### Computed values of effective hole mass, minimum direct gap and mean nearest-neighbour distance across crystals that contain zinc

This section reports calculated effective hole mass, minimum direct gap and mean nearest-neighbour distance for 7 crystals that contain zinc. All values were obtained with r2SCAN as implemented in VASP.

```
crystal,structure,hole mass (mₑ),minimum direct gap (eV),mean nearest-neighbour distance (Å)
RbZn2BO3F2,R32,2.03,4.46,1.772
CaZnO2,R3m,1.47,2.05,2.033
Mg4ZnCdO6,P-3m1,1.33,2.81,2.128
ZnSiN2,P3m1,0.74,1.18,1.776
ZnPb3SeS3,Pm,0.63,1.78,2.561
Li2ZnSnS4,I-4,0.59,2.73,2.370
Zn4CdSe3S2,R3m,0.32,1.79,2.401
```

- The largest mean nearest-neighbour distance in the table belongs to ZnPb3SeS3 (2.561 Å), the smallest to RbZn2BO3F2 (1.772 Å).
- Crystals with a larger effective hole mass tend to have a smaller mean nearest-neighbour distance, although the relation is not strict.
- One departure from the trend concerns CaZnO2 and ZnSiN2. With an effective hole mass of 1.47 mₑ, CaZnO2 lies above ZnSiN2 at 0.74 mₑ, but its mean nearest-neighbour distance, 2.033 Å, is larger than that of ZnSiN2, 1.776 Å.